Calculated electron affinity and minimum direct gap of films with (11-20) faces that contain antimony

In this table you will find 18 films with (11-20) faces that contain antimony. I computed their electron affinity and minimum direct gap with LDA, running GPAW. For the structures I relied on a prior relaxation with PBE, a separate method from the one behind these numbers.

```
crystal              crystal structure                    film  electron affinity (eV)  minimum direct gap (eV)
AlGaSbAs(11-20)                   P3m1                   8.5 Å                     4.2                     1.05
Ga2SbAs(11-20)                     R3m                  10.6 Å                     4.5                     0.38
In2BiSb(11-20)                       –  7 Å, Bi at the surface                     4.5                     0.20
GaInSb2(11-20)                     R3m                   4.5 Å                     3.9                     1.32
Ga2SbP(11-20)                        –  8 Å, Sb at the surface                     4.2                     1.13
In3SbP2(11-20)                    P3m1                   6.6 Å                     4.7                     0.62
Sb(11-20)                         R-3m                   6.6 Å                     4.4                     0.48
InSb(11-20)                   wurtzite                   9.4 Å                     3.9                     0.93
CdSnSb2(11-20)                     R3m                   4.7 Å                     4.3                     0.71
InAlSb2(11-20)                     R3m                   9.1 Å                     4.0                     0.99
CaGa2Sb2(11-20)                   R-3m                   8.7 Å                     4.0                     0.17
AlGaSbP(11-20)                     R3m                   4.1 Å                     4.0                     1.73
GaInSbP(11-20)                     R3m                   4.3 Å                     3.8                     1.59
Ga2In2SbAsN2(11-20)                  –  7 Å, Sb at the surface                     4.4                     0.45
In6BiSb3P2(11-20)                    –   7 Å, P at the surface                     4.7                     0.44
Ga4SbAsP2(11-20)                     –  8 Å, As at the surface                     4.2                     1.21
Ga3SbAs2(11-20)                   P3m1                  10.4 Å                     4.4                     0.62
In2SbAs(11-20)                    P3m1                   4.5 Å                     3.9                     1.49
```

On the whole, crystals with a larger electron affinity have a smaller minimum direct gap, though the rule is not strict. Not every pair fits. For In3SbP2(11-20) and CaGa2Sb2(11-20) the electron affinity is 4.7 eV and 4.0 eV, the minimum direct gap 0.62 eV and 0.17 eV, so In3SbP2(11-20) has the larger minimum direct gap in spite of its larger electron affinity. Of the crystals in the table, AlGaSbP(11-20) has the largest minimum direct gap (1.73 eV) and CaGa2Sb2(11-20) the smallest (0.17 eV).